## Defect formation energy and maximum shift of a host atom computed for point defects in crystals that contain nickel

Listed below are the defect formation energy and maximum shift of a host atom of 16 point defects in crystals that contain nickel. All values were calculated with PET-OMat-S using UPET 0.3.1.

| crystal | crystal structure | defect | defect formation energy (eV) | max. shift of a host atom (Å) |
|---|---|---|---|---|
| FeNi | R-3m | Ni-on-Fe antisite, cell of 32 atoms | -0.2 | 0.01 |
| MnNiP | P-62m | Mn-on-Ni antisite, cell of 27 atoms | -0.1 | 0.03 |
| Ni2Pt | CdI2 type | Ni-on-Pt antisite, cell of 27 atoms | 0.0 | 0.04 |
| FeNi6Pt | P4/mmm | Ni vacancy (next to 4 Fe and 8 Ni), cell of 31 atoms | 1.7 | 0.04 |
| HfCoNiSi2 | C2/m | Co-on-Hf antisite, cell of 30 atoms | 3.3 | 0.05 |
| Al3CoNiIr | P4mm | Ni vacancy, cell of 23 atoms | 1.3 | 0.06 |
| Co2NiSi6 | P-3m1 | Si vacancy (next to 3 Co, 1 Ni and 6 Si), cell of 35 atoms | 1.9 | 0.13 |
| Al4NiRhRu2 | R-3m | Al-on-Ru antisite, cell of 32 atoms | 1.6 | 0.16 |
| TiNiCu | I4mm | Ti-on-Cu antisite, cell of 27 atoms | 1.3 | 0.17 |
| Ni4SiGe3 | Pm | Si vacancy, cell of 31 atoms | 1.9 | 0.18 |
| Ni4CuAuSn2 | R-3m | Au-on-Ni antisite (next to 1 Au, 3 Cu, 6 Ni and 4 Sn), cell of 32 atoms | 0.7 | 0.20 |
| Ni3PtSi4 | Pmc2_1 | Ni-on-Si antisite (site 3 of 4), cell of 32 atoms | 0.9 | 0.22 |
| TiNiSi2 | P4/mmm | Ni vacancy, cell of 31 atoms | 0.9 | 0.22 |
| NiSbSe | P2_13 | Se-on-Ni antisite, cell of 24 atoms | 1.7 | 0.26 |
| Ni20Sn3B6 | Fm-3m | Ni vacancy (3-fold site), cell of 28 atoms | 1.6 | 0.39 |
| NiAs2 | C2/c | Li interstitial, cell of 31 atoms | -0.8 | 0.82 |

For these crystals, the maximum shift of a host atom shows no clear dependence on the defect formation energy. The Co-on-Hf antisite in HfCoNiSi2 has the highest defect formation energy of the table, 3.3 eV, and the Li interstitial in NiAs2 the lowest, -0.8 eV. The 3 crystals that contain cobalt have a mean defect formation energy of 2.2 eV, the others one of 0.9 eV. Only neutral defects are considered, and the pure elements serve as the source and sink of the exchanged atoms.